Crystals that contain antimony: density and volume per atom

Calculation setup: r2SCAN, code VASP. The table gives density and volume per atom for 7 crystals that contain antimony. Mean atomic mass is fixed by composition and is listed for reference, not as a result.

```
crystal            mean atomic mass (u)  density (g/cm³)  volume per atom (Å³)
Ge2Sb2Te3SeS (Cm)                  98.1              5.4                30.154
Mg14AgSb (P-6m2)                   35.6              2.7                21.765
Zn2Sn2SbAs2P (C2)                  83.8              5.4                26.003
Ba2Sb (I4/mmm)                    132.1              5.0                43.579
SnSb (CsCl type)                  120.2              7.4                26.945
Ga2InSb2As (Cm)                    95.5              5.5                28.678
AlBSb2 (P-4m2)                     70.3              4.9                23.675
```

The largest volume per atom in the table belongs to Ba2Sb (43.579 Å³), the smallest to Mg14AgSb (21.765 Å³). As a rule, mean atomic mass and volume per atom go up together here: a higher mean atomic mass mostly comes with a larger volume per atom. Compare SnSb with Ge2Sb2Te3SeS: mean atomic mass 120.2 u against 98.1 u, so SnSb has the higher mean atomic mass. Its volume per atom, 26.945 Å³, is still smaller than the 30.154 Å³ of Ge2Sb2Te3SeS.